## The minimum direct gap and electron affinity of films with (100) faces

The 6 films with (100) faces in the table below were calculated with rSCAN in GPAW 26.7.0, and for each we give the minimum direct gap and electron affinity. All structures were taken from an earlier relaxation with PBEsol.

```
crystal       crystal structure    film  minimum direct gap (eV)  electron affinity (eV)
TiO2(100)              P4_2/mnm   4.6 Å                    3.721                     4.7
AlGaO3(100)                C2/m   5.8 Å                    3.824                     3.4
BaLiTeF(100)             P4/nmm   6.7 Å                    1.990                     2.1
CsSrBr3(100)               Pnma   8.4 Å                    4.838                     2.1
HfO2(100)              P4_2/nmc  10.7 Å                    4.323                     1.8
BaCu2S2(100)             I4/mmm   3.9 Å                    0.583                     1.6
```

Knowing the electron affinity of a crystal in this set says little about its minimum direct gap. Of the crystals listed, 3 contain oxygen. Their minimum direct gap averages 3.956 eV, against 2.470 eV for the remaining ones.